## Density of states near the Fermi level, bulk modulus, mean nearest-neighbour distance and Young's modulus across crystals of space group P4/mmm that contain tin

The table below lists the density of states near the Fermi level, bulk modulus, mean nearest-neighbour distance and Young's modulus of 10 crystals of space group P4/mmm that contain tin, calculated with PBEsol in VASP 6.6.1.

| crystal | DOS within 0.2 eV of the Fermi level (states/eV per atom) | bulk modulus (GPa) | mean nearest-neighbour distance (Å) | Young's modulus (GPa) |
|---|---|---|---|---|
| CaSnPb2 | 0.348 | 46 | 3.400 | 53 |
| AuPd2Sn | 0.628 | 167 | 2.829 | 105 |
| AgPd2Sn | 0.557 | 153 | 2.810 | 111 |
| NiPt2Sn | 0.396 | 218 | 2.764 | 218 |
| CuPd2Sn | 0.391 | 166 | 2.754 | 145 |
| NiAuSn4 | 0.403 | 85 | 2.748 | 37 |
| NiPd2Sn | 0.468 | 181 | 2.748 | 192 |
| Co2AuSn | 0.806 | 186 | 2.660 | 201 |
| Ni4CuAgSn2 | 0.565 | 164 | 2.575 | 107 |
| Ti2SnBrN3 | 0.453 | 168 | 2.208 | 231 |

The Young's modulus ranges from 37 GPa for NiAuSn4 up to 231 GPa for Ti2SnBrN3. The table suggests that the bulk modulus generally follows the Young's modulus: crystals whose Young's modulus is higher mostly have a bulk modulus that is higher too. AgPd2Sn is one case that doesn't fit. Its Young's modulus of 111 GPa is higher than the 105 GPa of AuPd2Sn. Its bulk modulus of 153 GPa is lower than the 167 GPa of AuPd2Sn. The crystals Ti2SnBrN3 and Co2AuSn also go against the tendency. With 231 GPa against 201 GPa, Ti2SnBrN3 has the higher Young's modulus of the two, but its bulk modulus (168 GPa) is lower than the 186 GPa of Co2AuSn. Consider CuPd2Sn 145 GPa, AgPd2Sn 111 GPa, AuPd2Sn 105 GPa. Here one element moves down its group of the periodic table, and the Young's modulus drops steadily from one member to the next.